# Data for crystals that contain indium: effective hole mass, volume per atom and effective electron mass

The table below lists the effective hole mass, volume per atom and effective electron mass of 8 crystals that contain indium, as calculated with PBE in ABINIT 10.8.3.

```
crystal          structure  hole mass (mₑ)  volume per atom (Å³)  electron mass (mₑ)
Na2AlInSi4O12           C2            2.76                11.211               0.455
InAlN2                P3m1            0.39                13.267               0.139
AlGaIn2N4               Cm            0.29                13.510               0.107
AlIn2N3             Cmc2_1            0.32                14.002               0.117
AlGa2InP4               Cm            0.27                22.227               0.221
Ga3InP4                 Cm            0.21                22.266               0.104
InP               wurtzite            0.12                26.521               0.043
InP            zinc blende            0.09                26.528               0.035
```

For most entries, a larger effective hole mass is accompanied by a smaller volume per atom. An exception is found in AlIn2N3 and AlGaIn2N4: AlIn2N3 has the larger effective hole mass of the two (0.32 mₑ against 0.29 mₑ), yet its volume per atom is larger than that of AlGaIn2N4 (14.002 Å³ against 13.510 Å³).